Computed volume per atom and density across crystals of two elements

The table below lists the calculated volume per atom and density of 11 crystals of two elements. All values were obtained with LDA in the unnamed plane-wave code.

| crystal | structure | volume per atom (Å³) | density (g/cm³) |
|---|---|---|---|
| TiH2 | fluorite | 6.824 | 4.0 |
| Al2O3 | R-3c | 8.323 | 4.1 |
| MoN | P6_3/mmc | 9.651 | 9.5 |
| MoC | P3m1 | 11.443 | 7.8 |
| TiPt3 | Cu3Au type | 14.525 | 18.1 |
| NiAu3 | C2/m | 15.083 | 17.9 |
| GeS | rock salt | 18.549 | 4.7 |
| GeSn | I-4m2 | 22.018 | 7.2 |
| PbS | rock salt | 24.954 | 8.0 |
| ZnBi | Pbca | 25.344 | 9.0 |
| CsRb4 | C2/m | 80.885 | 1.9 |

For these crystals, knowing the volume per atom says little about the density. Mean atomic mass divided by volume per atom gives the density. When these are expressed in u and Å³, the result times 1.6605 is the density in g/cm³. The largest volume per atom in the table belongs to CsRb4, at 80.885 Å³, and the smallest to TiH2, at 6.824 Å³.